**A look at crystals of three elements through their densities of states near the Fermi level**

For 17 crystals of three elements, we calculated the densities of states near the Fermi level with r2SCAN+D3(BJ), using GPAW 26.7.0. The results are collected in the table that follows. The atomic positions and cell shapes come from an earlier relaxation with PBEsol, a different method from the one used for the values themselves. Only the mean atomic mass does not come from the calculations, since it is determined by the formula.

| crystal | DOS within 0.2 eV of the Fermi level (states/eV per atom) | mean atomic mass (u) |
|---|---|---|
| AlGaBi2 (P3m1) | 0.02 | 128.67 |
| NaZnSb (P4/nmm) | 0.07 | 70.04 |
| NaLiGe2 (Imm2) | 0.11 | 43.80 |
| Cd3TeSe2 (P-3m1) | 0.17 | 103.80 |
| SrAl2Ga2 (Imm2) | 0.20 | 56.21 |
| BaAl2Ga2 (Imm2) | 0.21 | 66.15 |
| CdGeP2 (R3m) | 0.21 | 61.75 |
| AlCu6Ge (Pmm2) | 0.27 | 60.11 |
| GaCu6Pb (Pmm2) | 0.28 | 82.27 |
| InIO3 (P6_3) | 0.28 | 57.94 |
| AlCu6Pb (Pmm2) | 0.28 | 76.93 |
| Au5Br4F (I4/mmm) | 0.30 | 132.35 |
| AlGaCu6 (Pmm2) | 0.30 | 59.75 |
| LiInSe (P4/mmm) | 0.32 | 66.91 |
| Zn2HgSn (F-43m) | 0.36 | 112.52 |
| BaLaSi4 (P2/m) | 0.45 | 64.76 |
| CdCuS2 (P3m1) | 0.52 | 60.02 |

No crystal here exceeds CdCuS2 in density of states near the Fermi level, which reaches 0.52 states/eV per atom, and none falls below AlGaBi2, at 0.02 states/eV per atom. In this table, the density of states near the Fermi level and the mean atomic mass show no clear relation to each other.